## Crystals of space group P3m1: calculated minimum direct gaps

For 8 crystals of space group P3m1, we calculated the minimum direct gaps with HSE06, using the unnamed plane-wave code, and the results are collected in the table below. The calculations start from structures that had already been relaxed with PBE. The mean atomic mass listed here is fixed by the formula and is therefore not an outcome of the calculations.

```
crystal     minimum direct gap (eV)  mean atomic mass (u)
RbTlSnF6                      6.392                 58.06
Sc2Al3BN6                     3.661                 22.14
Sc2GaInN4                     2.326                 41.31
Mg3TeS2                       2.115                 44.11
Si7Ge5                        0.988                 46.65
Sn2PbTe2Se                    0.513                129.80
CdHgTeSe                      0.344                129.89
B2AsN                         0.274                 27.64
```

Within this table, the minimum direct gap and the mean atomic mass show no clear relation to each other. Among these crystals, RbTlSnF6 has the largest minimum direct gap at 6.392 eV, while B2AsN has the smallest at 0.274 eV.